**Films that contain mercury: band gap and surface energy**

Shown below are 10 films that contain mercury with their band gap and surface energy. All values were calculated with PBEsol using VASP.

| crystal | crystal structure | film | band gap (eV) | surface energy (J/m²) |
|---|---|---|---|---|
| Cd4HgTe5(100) | Imm2 | 4.6 Å | 1.8 | 0.217 |
| MgHgO2(11-20) | P3m1 | 10.1 Å | 0.5 | 0.556 |
| Hg6Te5Se(010) | Cm | 20.5 Å | 0.0 | 0.186 |
| ZnHg3Te2Se2(010) | Cm | 6.6 Å | 0.9 | 0.217 |
| Zn4HgTe2Se3(11-20) | R3m | 4.2 Å | 2.1 | 0.210 |
| CdHg4Te5(11-20) | R3m | 9.2 Å | 0.7 | 0.191 |
| KHgSb(11-20) | P6_3/mmc | 9.6 Å | 0.8 | 0.364 |
| BaSrHgAs2(11-20) | P3m1 | 6.9 Å | 1.0 | 0.446 |
| MgHg2S3(11-20) | P3m1 | 4.1 Å | 1.8 | 0.295 |
| HgTe(10-10) | P3_121 | 14.3 Å | 0.3 | 0.285 |

In this table, the band gap and the surface energy show no clear relation to each other.